For 11 crystals of space group I-42m, the formation energies were calculated with PBEsol using GPAW. The results are tabulated below. The mean atomic mass in the table was not a calculated result but followed from the formula.

```
crystal    mean atomic mass (u)  formation energy (eV/atom)
BaSrHf2O6                  67.8                      -3.399
KLaHf2O6                   63.1                      -3.290
SrMgHf2O6                  56.5                      -3.164
TiAl2PbO6                  40.5                      -2.414
ZrPbBi2O6                  81.2                      -1.444
Li4TiS4                    22.7                      -1.327
Al3InP4                    40.0                      -0.488
TiAu4S4                   107.1                      -0.268
Al4Sb3P                    63.0                      -0.213
Ga4Sb3As                   89.9                      -0.167
MnAg2GeS4                  58.9                      -0.146
```

The formation energy was highest for MnAg2GeS4, with -0.146 eV/atom, and lowest for BaSrHf2O6, with -3.399 eV/atom. In this set, the mean atomic mass did not follow the formation energy in any clear way. Averaged over the 3 crystals that contain hafnium, the formation energy was -3.284 eV/atom, against -0.808 eV/atom for the rest.